This table gives calculated mean nearest-neighbour distances for 10 crystals that contain arsenic. The calculations used PET-OMAD-S and were run in UPET. The mean atomic mass is set by the formula alone, not by the calculations. A calculation like this says nothing about whether each crystal can be made. A few of them are known only on paper.

```
crystal,structure,mean atomic mass (u),mean nearest-neighbour distance (Å)
Ga3As2N,Cm,62,2.161
Ga6AsP5,P3m1,54,2.364
AlGa5As6,P31m,69,2.451
LiAsSe2,Cm,60,2.466
Ga3In4As2P5,R3m,70,2.472
Al7Sb3As4,R3m,61,2.511
GaIn3As4,Cm,89,2.546
In4SbAsP2,Pmm2,90,2.613
In4SbAs2P,Pm,95,2.620
SrPd2As2,I4/mmm,90,2.694
```

Crystals with a higher mean atomic mass tend to have a larger mean nearest-neighbour distance as well. Ga3As2N and LiAsSe2 go against this. Ga3As2N has the higher mean atomic mass (62 u against 60 u), yet its mean nearest-neighbour distance is smaller (2.161 Å against 2.466 Å). AlGa5As6 and Al7Sb3As4 are another exception. AlGa5As6 has the higher mean atomic mass (69 u against 61 u), yet its mean nearest-neighbour distance is smaller than that of Al7Sb3As4: 2.451 Å against 2.511 Å.